**Minimum direct gaps of crystals of three elements, computed values**

For 12 crystals of three elements, the minimum direct gaps given here were obtained from HSE03 calculations carried out with VASP. Each structure entered these calculations after a prior relaxation with PBEsol. The mean atomic mass is fixed by the formula of each crystal and is therefore not a calculated quantity.

| crystal | structure | minimum direct gap (eV) | mean atomic mass (u) |
|---|---|---|---|
| Al3Sb2P | P3m1 | 0.82 | 59 |
| LuPdSb | half-Heusler | 1.20 | 134 |
| MgCdSe2 | P-6m2 | 1.40 | 74 |
| ScInN2 | P4/mmm | 1.88 | 47 |
| NbAg3S4 | P-43m | 2.67 | 68 |
| CeSnO4 | C2/c | 3.33 | 54 |
| BaTiO3 | P4mm | 3.42 | 47 |
| SnSiO4 | Cmmm | 3.73 | 35 |
| ScTaO4 | P-4m2 | 4.13 | 48 |
| HfTiO4 | P2_1/m | 5.01 | 48 |
| ScTaO4 | Pmn2_1 | 5.57 | 48 |
| Na2SO4 | Fddd | 6.77 | 20 |

The minimum direct gap ranges from 0.82 eV for Al3Sb2P up to 6.77 eV for Na2SO4. In general, a higher mean atomic mass goes along with a smaller minimum direct gap in this set. The tendency does not hold for every pair. ScTaO4 (Pmn2_1) has the higher mean atomic mass (48 u against 35 u for SnSiO4), yet its minimum direct gap of 5.57 eV is larger than that of SnSiO4, at 3.73 eV.